### Results for crystals of space group P-42m: density and lattice parameter a

The density and lattice parameter a of 6 crystals of space group P-42m are listed below. They were computed with SIESTA, using AM05.

| crystal | density (g/cm³) | a (Å) |
|---|---|---|
| Si14GeC | 2.628 | 5.331 |
| Si14GeSn | 2.865 | 5.534 |
| Si14GePb | 3.270 | 5.548 |
| Cu2ZnSnS4 | 4.588 | 5.418 |
| AlGaIn2As4 | 5.003 | 5.913 |
| AlGaIn2Sb4 | 5.228 | 6.361 |

In most cases, a larger lattice parameter a goes with a higher density. Si14GeSn does not fit the pattern when set beside Cu2ZnSnS4. Its lattice parameter a is larger (5.534 Å against 5.418 Å). Its density is lower (2.865 g/cm³ against 4.588 g/cm³). The lattice parameter a ranges from 5.331 Å for Si14GeC to 6.361 Å for AlGaIn2Sb4. The lattice parameter a averages 5.471 Å over the 3 crystals that contain germanium. Over the rest it averages 5.897 Å.